The table below lists 8 films with (100) faces that contain oxygen with their electron affinity, minimum direct gap and ionisation energy. All values were calculated with LAK in VASP. The crystal structures had been relaxed with PBE before these calculations.

```
crystal         crystal structure                    film  electron affinity (eV)  minimum direct gap (eV)  ionisation energy (eV)
SiGeO4(100)                    C2                   4.2 Å                    3.62                    5.135                     8.6
BaSeO4(100)                  Pnma                   4.6 Å                    2.70                    4.736                     7.4
ZrO2(100)                       –  9 Å, Zr at the surface                    2.05                    3.529                     5.4
NbVO5(100)                 Pmn2_1                   3.7 Å                    4.60                    2.848                     7.4
SiO2(100)                P4_12_12                  10.2 Å                    4.83                    2.627                     7.5
CaPbO2(100)                  Pmma                   4.9 Å                    1.35                    2.458                     3.8
TiSnPb2O6(100)               I4/m                   8.5 Å                    3.99                    2.361                     6.1
MgPbO2(100)                P4/nmm                   9.6 Å                    3.60                    1.547                     5.1
```

Among these crystals, SiO2(100) has the largest electron affinity (4.83 eV) and CaPbO2(100) the smallest (1.35 eV). If you compare pairs of crystals, the one with the larger electron affinity mostly also has the higher ionisation energy. Compare NbVO5(100) with SiGeO4(100): NbVO5(100) has a larger electron affinity (4.60 eV versus 3.62 eV), and still its ionisation energy of 7.4 eV is lower than the 8.6 eV of SiGeO4(100).